I ran PBEsol calculations in the unnamed code for 11 crystals of space group P-1, and the table gives the resulting mean nearest-neighbour distance, band gap and density. For clarity, the mean atomic mass is derived from the formula and is not a calculated result.

```
crystal     mean atomic mass (u)  mean nearest-neighbour distance (Å)  band gap (eV)  density (g/cm³)
TaW12Mo                      177                                 2.72            0.0            18.67
ZrHfPb4                      183                                 3.07            0.0            12.39
Ni2BC                         35                                 1.78            0.0             7.05
TaNbO5                        51                                 1.88            2.8             7.00
ZrHfSi4                       64                                 2.55            0.0             6.57
ZnSn3O4                       61                                 2.08            0.9             5.87
LuNb4AgO12                    47                                 1.87            2.3             4.53
TiCuF6                        28                                 1.87            0.0             3.55
CsKAs2F12                     34                                 1.91            5.4             3.54
NiP2O6                        24                                 1.57            0.8             3.23
MgSi                          26                                 2.56            0.0             2.34
```

At the upper end of the mean nearest-neighbour distance values is ZrHfPb4 with 3.07 Å. At the lower end is NiP2O6 with 1.57 Å. Crystals with a larger mean nearest-neighbour distance tend to have a higher mean atomic mass as well, although the trend is not strict. Compare MgSi with TaNbO5. The mean nearest-neighbour distance is 2.56 Å for MgSi and 1.88 Å for TaNbO5, so it is larger for MgSi, yet the mean atomic mass of MgSi, 26 u, is lower than the 51 u of TaNbO5.